### Calculated maximum atomic spin moment and formation energy of crystals that contain germanium

The table below gives the maximum atomic spin moment and formation energy of 6 crystals that contain germanium, calculated with PBE+U in VASP.

```
crystal              max. spin moment of an atom (μB)  formation energy (eV/atom)
Eu2Sc2Ni7Ge2 (Pbam)                              6.72                       -0.35
Eu2Pd2Ge (Fdd2)                                  6.75                       -0.73
Fe6PtGe2O9 (I-42m)                               3.74                       -1.36
VAg2GeO5 (P4/nmm)                                1.07                       -1.60
Fe2Ge2O7 (C2/m)                                  4.30                       -1.89
V2FeGe2O8 (P2_1/c)                               3.73                       -2.18
```

Crystals with a larger maximum atomic spin moment tend to have a higher formation energy as well. Eu2Pd2Ge is an exception: its maximum atomic spin moment is larger than that of Eu2Sc2Ni7Ge2 (6.75 μB against 6.72 μB), yet its formation energy is lower (-0.73 eV/atom against -0.35 eV/atom).

The largest maximum atomic spin moment in the table belongs to Eu2Pd2Ge, at 6.75 μB, and the smallest to VAg2GeO5, at 1.07 μB. A nearly identical maximum atomic spin moment need not mean a similar formation energy, as Fe6PtGe2O9 (3.74 μB, -1.36 eV/atom) and V2FeGe2O8 (3.73 μB, -2.18 eV/atom) show.